Results for crystals of three elements: energy of the first bright exciton and refractive index at 589 nm with excitons

Here are 15 crystals of three elements. For each one we give the energy of the first bright exciton and refractive index at 589 nm with excitons, calculated with HSE06+BSE in VASP. We did not relax the structures with the same method. That step was done with HSE06.

```
crystal    structure  first bright exciton (eV)  refractive index at 589 nm, with excitons
BiFeO3           R3c                        3.2                                        2.7
YCuO2       P6_3/mmc                        3.5                                        2.3
TiSnO4         I-4m2                        3.6                                        2.3
ZrGeO4        I4_1/a                        5.5                                        2.2
Li6Br3N        P-3m1                        2.7                                        2.2
YVO4        I4_1/amd                        4.0                                        2.1
Si5SnN8           Pm                        4.1                                        2.1
Sc2Sn2O7        C2/m                        4.3                                        2.0
ZnCN2          I-42d                        4.5                                        2.0
Ca3Nb2O8        C2/m                        4.9                                        2.0
CaPb3F8        Pm-3m                        4.8                                        1.9
PNO       I2_12_12_1                        6.0                                        1.8
MgCN2          I-42d                        4.5                                        1.8
SiC2N4         Pn-3m                        4.2                                        1.7
Ca3PbF8        Pm-3m                        5.6                                        1.7
```

Crystals with a higher refractive index at 589 nm with excitons tend to have a lower energy of the first bright exciton. The tendency does not always hold. For ZrGeO4 the refractive index at 589 nm with excitons is 2.2, for SiC2N4 it is 1.7. The energy of the first bright exciton of ZrGeO4 is 5.5 eV, which is higher than the 4.2 eV of SiC2N4. The 3 crystals that contain calcium have a mean energy of the first bright exciton of 5.1 eV. For the others the mean is 4.2 eV. The energy of the first bright exciton spans a range from 2.7 eV for Li6Br3N to 6.0 eV for PNO.